Computed density of states near the Fermi level and mean nearest-neighbour distance: crystals that contain scandium

Below are density of states near the Fermi level and mean nearest-neighbour distance of 8 crystals that contain scandium. All values were calculated with PBEsol in VASP.

```json
[
  {"crystal": "MgSc2Tl (Heusler)", "DOS within 0.2 eV of the Fermi level (states/eV per atom)": 1.0, "mean nearest-neighbour distance (Å)": 3.0554},
  {"crystal": "Sc4CN3 (Pm-3m)", "DOS within 0.2 eV of the Fermi level (states/eV per atom)": 0.2, "mean nearest-neighbour distance (Å)": 2.2565},
  {"crystal": "Sc4AgPb (P-6m2)", "DOS within 0.2 eV of the Fermi level (states/eV per atom)": 1.3, "mean nearest-neighbour distance (Å)": 2.9156},
  {"crystal": "ScAl2As3 (P-6m2)", "DOS within 0.2 eV of the Fermi level (states/eV per atom)": 0.2, "mean nearest-neighbour distance (Å)": 2.6261},
  {"crystal": "ScV2AgO6 (I-42m)", "DOS within 0.2 eV of the Fermi level (states/eV per atom)": 0.4, "mean nearest-neighbour distance (Å)": 1.9863},
  {"crystal": "ScNi2Se3F (P-6m2)", "DOS within 0.2 eV of the Fermi level (states/eV per atom)": 0.6, "mean nearest-neighbour distance (Å)": 2.3589},
  {"crystal": "Mg4Sc (I4/m)", "DOS within 0.2 eV of the Fermi level (states/eV per atom)": 0.8, "mean nearest-neighbour distance (Å)": 3.0763},
  {"crystal": "Sc2V2CuIr (P4/mmm)", "DOS within 0.2 eV of the Fermi level (states/eV per atom)": 0.8, "mean nearest-neighbour distance (Å)": 2.6996}
]
```

A larger mean nearest-neighbour distance is mostly found in crystals whose density of states near the Fermi level is higher. Compare Sc4AgPb and Mg4Sc: the density of states near the Fermi level is higher for Sc4AgPb (1.3 states/eV per atom, against 0.8 states/eV per atom), but the mean nearest-neighbour distance is smaller (2.9156 Å, against 3.0763 Å).

Whether each of these crystals can be made is beyond what these calculations show. Some are known only on paper.